This entry collects density and volume per atom of 6 crystals of space group P-6m2. We calculated everything with PET-OMat-S, using UPET. The column for mean atomic mass is just taken from the formula, no calculation involved.

| crystal | density (g/cm³) | mean atomic mass (u) | volume per atom (Å³) |
|---|---|---|---|
| Fe2CoPt | 11.8 | 91.4 | 12.82 |
| Ca5ZnO6 | 3.1 | 30.1 | 16.03 |
| Al3Ni | 4.0 | 34.9 | 14.42 |
| Sc2Ni2N3Cl3 | 3.9 | 35.6 | 15.32 |
| Cd2AsCl | 5.5 | 83.8 | 25.11 |
| ZrHf3 | 11.5 | 156.7 | 22.65 |

Cd2AsCl comes out with the largest volume per atom, 25.11 Å³. The smallest volume per atom belongs to Fe2CoPt, at 12.82 Å³. In this table, volume per atom and density don't show any clear relation. For reference: density equals mean atomic mass over volume per atom. Taking u and Å³ and multiplying by 1.6605 gives the result in g/cm³.